**Table of mean nearest-neighbour distance, longitudinal speed of sound and transverse speed of sound for crystals of space group Imma**

Calculations with MACE-MPA-0 in MACE 0.3.16 provided the mean nearest-neighbour distance, longitudinal speed of sound and transverse speed of sound of the 20 crystals of space group Imma listed here.

\begin{tabular}{lrrr}
\hline
crystal & mean nearest-neighbour distance (Å) & longitudinal speed of sound (km/s) & transverse speed of sound (km/s) \\
\hline
Ca3GeS & 2.78 & 4.4 & 2.242 \\
ZrSnSe4 & 2.73 & 2.9 & 1.659 \\
TaNbAl4 & 2.73 & 6.1 & 3.247 \\
TiTaAl4 & 2.72 & 6.4 & 3.545 \\
HfVMn & 2.62 & 5.2 & 2.521 \\
MoSnSe4 & 2.61 & 2.8 & 1.506 \\
NiIr & 2.60 & 5.3 & 2.829 \\
ZrVMn & 2.60 & 5.8 & 2.589 \\
TiVMn & 2.55 & 6.6 & 3.267 \\
AlCuW & 2.53 & 5.5 & 2.898 \\
AlCuIr & 2.51 & 5.0 & 2.303 \\
MnFeNi5Pt & 2.51 & 5.7 & 3.107 \\
AlCoGe & 2.42 & 5.5 & 2.516 \\
ScInFeS4 & 2.41 & 5.4 & 2.570 \\
YScIn2N4 & 2.34 & 6.6 & 3.863 \\
CsAlSO & 2.29 & 4.7 & 2.708 \\
La2HfTiO7 & 2.10 & 6.6 & 3.547 \\
AlInCdO4 & 2.02 & 6.0 & 3.055 \\
Zr2SiN4 & 2.01 & 7.2 & 3.668 \\
MgSi2O4 & 1.79 & 7.0 & 3.617 \\
\hline
\end{tabular}

YScIn2N4 shows the highest transverse speed of sound in the table, 3.863 km/s, while MoSnSe4 shows the lowest, 1.506 km/s. The longitudinal speed of sound and the transverse speed of sound tend to rise together: a higher longitudinal speed of sound usually comes with a higher transverse speed of sound. The tendency fails for AlCoGe and CsAlSO. Although AlCoGe has the higher longitudinal speed of sound, 5.5 km/s against 4.7 km/s, its transverse speed of sound of 2.516 km/s is lower than the 2.708 km/s of CsAlSO. The series TiVMn 3.267 km/s, ZrVMn 2.589 km/s, HfVMn 2.521 km/s differs in one element only, taken down its group, and the transverse speed of sound decreases throughout. Averaged over the 3 crystals that contain titanium, the transverse speed of sound is 3.453 km/s, compared with 2.759 km/s for the rest.